### Results for crystals of space group P4mm: density, effective hole mass and mean nearest-neighbour distance

Below: density, effective hole mass and mean nearest-neighbour distance for 6 crystals of space group P4mm, as calculated with r2SCAN+D3(BJ) in VASP.

| crystal | density (g/cm³) | hole mass (mₑ) | mean nearest-neighbour distance (Å) |
|---|---|---|---|
| MgSnO2 | 4.2 | 1.615 | 2.035 |
| MgSn3O4 | 5.3 | 0.911 | 2.123 |
| MgZnSn2O4 | 5.7 | 0.640 | 2.048 |
| CdSnO2 | 6.5 | 0.734 | 2.185 |
| ZnCdSn2O4 | 6.7 | 0.586 | 2.134 |
| Bi2BrClO2 | 7.9 | 1.320 | 2.585 |

At the top of the range for mean nearest-neighbour distance stood Bi2BrClO2 with 2.585 Å, and at the bottom stood MgSnO2 with 2.035 Å. Crystals with a larger mean nearest-neighbour distance mostly had a higher density as well. One case ran the other way: MgSn3O4, with the larger mean nearest-neighbour distance (2.123 Å against 2.048 Å for MgZnSn2O4), had a density of 5.3 g/cm³, lower than the 5.7 g/cm³ of MgZnSn2O4. MgSnO2 and MgZnSn2O4 had nearly the same mean nearest-neighbour distance (2.035 Å and 2.048 Å) but clearly different values of density (4.2 g/cm³ and 5.7 g/cm³).